### Table of maximum zone-centre phonon frequency without LO shift and lattice parameter a for crystals with the antifluorite structure

We calculate the maximum zone-centre phonon frequency without LO shift and lattice parameter a of 10 crystals with the antifluorite structure with AM05 in SIESTA 5.4.2, and the table below gives the results. The mean atomic mass does not come from the calculations: it follows from the formula.

\begin{tabular}{lrrr}
\hline
crystal & max. phonon at Γ, no LO shift (cm⁻¹) & a (Å) & mean atomic mass (u) \\
\hline
Mg2Pb & 232.2 & 6.878 & 85.3 \\
Mg2Sn & 235.4 & 6.772 & 55.8 \\
In2Ag & 137.8 & 6.590 & 112.5 \\
In2Au & 132.2 & 6.544 & 142.2 \\
Mg2Ge & 267.9 & 6.401 & 40.4 \\
Mg2Si & 284.9 & 6.358 & 25.6 \\
In2Cu & 168.5 & 6.280 & 97.7 \\
In2Ni & 176.9 & 6.134 & 96.1 \\
Al2Pt & 305.3 & 5.908 & 83.0 \\
V2Ni & 229.3 & 5.508 & 53.5 \\
\hline
\end{tabular}

In most cases, a higher mean atomic mass goes with a lower maximum zone-centre phonon frequency without LO shift. Al2Pt and Mg2Ge go against this tendency. The mean atomic mass of Al2Pt is higher (83.0 u against 40.4 u), yet its maximum zone-centre phonon frequency without LO shift is higher (305.3 cm⁻¹ against 267.9 cm⁻¹). Al2Pt has the highest maximum zone-centre phonon frequency without LO shift in the table, 305.3 cm⁻¹, and In2Au has the lowest maximum zone-centre phonon frequency without LO shift, 132.2 cm⁻¹.